This table holds basal-plane product of resistivity and mean free path, lattice parameter c and electron mean free path at 300 K of 9 crystals of the CdI2 type, all worked out by calculation in the unnamed plane-wave code with r2SCAN.

```
crystal  basal-plane product of resistivity and mean free path (×10⁻¹⁶ Ω m²)  c (Å)  electron mean free path at 300 K (nm)
Ti2O                                                                   20.99  4.810                                      8
Ag2F                                                                   17.02  5.726                                     16
Zr2C                                                                   14.37  5.452                                      7
Hf2N                                                                   12.46  5.158                                      3
Ag2O                                                                   11.36  4.881                                      4
TiMo2                                                                   6.86  2.806                                      5
Na2F                                                                   19.18  5.934                                     58
PtRu2                                                                   3.89  6.686                                      6
Nb2C                                                                   27.12  4.982                                     13
```

The smallest basal-plane product of resistivity and mean free path is that of PtRu2, 3.89 ×10⁻¹⁶ Ω m². The largest is that of Nb2C, 27.12 ×10⁻¹⁶ Ω m². The electron mean free path at 300 K and the basal-plane product of resistivity and mean free path broadly rise together in this table. PtRu2 goes against this. Its electron mean free path at 300 K is longer than that of Hf2N (6 nm against 3 nm), yet its basal-plane product of resistivity and mean free path is smaller (3.89 ×10⁻¹⁶ Ω m² against 12.46 ×10⁻¹⁶ Ω m²).